Films that contain nickel: density of states near the Fermi level and surface energy

We ran PBEsol calculations in FLEUR for 10 films that contain nickel. The table shows the resulting density of states near the Fermi level and surface energy.

```
crystal         crystal structure    film  DOS within 0.2 eV of the Fermi level (states/eV per atom)  surface energy (J/m²)
NiAs2(111)               fluorite  16.7 Å                                                      0.407                    0.7
ZnNiTe2(10-10)              P-3m1  14.6 Å                                                      0.584                    0.4
Al2NiRu(110)               P4/mmm   4.2 Å                                                      0.850                    2.3
NiTe(11-20)             NiAs type   7.9 Å                                                      0.641                    0.6
MgNi2Sn(110)              Heusler  12.9 Å                                                      0.504                    1.2
MnNi2Sn(110)              Heusler   8.4 Å                                                      0.636                    1.5
FeNi(101)                  P4/mmm  10.1 Å                                                      0.888                    2.6
NiRu3(110)                   Pmmm   6.5 Å                                                      1.202                    2.5
Ni2Pd(100)                   Immm   6.5 Å                                                      1.795                    2.3
Fe2NiPt(110)                 Pmmm   8.5 Å                                                      0.868                    2.2
```

Crystals with a higher surface energy tend to have a higher density of states near the Fermi level as well. Take NiAs2(111) and ZnNiTe2(10-10). The surface energy of NiAs2(111) is higher (0.7 J/m² vs. 0.4 J/m²), but its density of states near the Fermi level is lower (0.407 states/eV per atom vs. 0.584 states/eV per atom). This goes against the trend. ZnNiTe2(10-10) has the lowest surface energy of all entries. FeNi(101) has the highest surface energy.